# Computed mean nearest-neighbour distance and work function for a set of films with (10-10) faces that contain silicon

Listed here are 14 films with (10-10) faces that contain silicon together with their mean nearest-neighbour distance and work function, as calculated in GPAW at the PBEsol level.

| crystal | crystal structure | film | mean nearest-neighbour distance (Å) | work function (eV) |
|---|---|---|---|---|
| LiYSi(10-10) | P-62m | 18.0 Å | 2.743 | 3.0 |
| YAgSi(10-10) | P-62m | 12.0 Å | 2.727 | 3.0 |
| HfSi(10-10) | NiAs type | 6.4 Å | 2.643 | 4.5 |
| Mg2Cu3Si(10-10) | P6_3/mmc | 4.3 Å | 2.525 | 3.9 |
| W3Mo3Si2Ge4(10-10) | – | 8 Å, Si at the surface | 2.492 | 4.6 |
| WMoSi2(10-10) | P-3m1 | 10.7 Å | 2.467 | 4.7 |
| VPtSi(10-10) | P6_3/mmc | 14.6 Å | 2.399 | 5.1 |
| Fe5Si2Ge3(10-10) | – | 7 Å, Si at the surface | 2.371 | 4.7 |
| Fe2Si(10-10) | P-3m1 | 10.1 Å | 2.342 | 4.7 |
| Ta3Nb3Si2C4(10-10) | – | 8 Å, Si at the surface | 2.255 | 5.0 |
| Si2GeC(10-10) | P6_3mc | 11.8 Å | 2.024 | 5.0 |
| SiC(10-10) | NiAs type | 12.4 Å | 2.000 | 6.0 |
| TaSiC2(10-10) | P6_3mc | 11.1 Å | 1.922 | 4.9 |
| MoSiC2(10-10) | P6_3mc | 8.0 Å | 1.886 | 4.6 |

On the whole, the work function tends to be smaller where the mean nearest-neighbour distance is larger. Compare VPtSi(10-10) and MoSiC2(10-10): the mean nearest-neighbour distance is larger for VPtSi(10-10) (2.399 Å as opposed to 1.886 Å), yet the work function of VPtSi(10-10) is larger, at 5.1 eV against 4.6 eV. Splitting the table, the 5 crystals that contain carbon give a mean work function of 5.1 eV, while the others give 4.2 eV.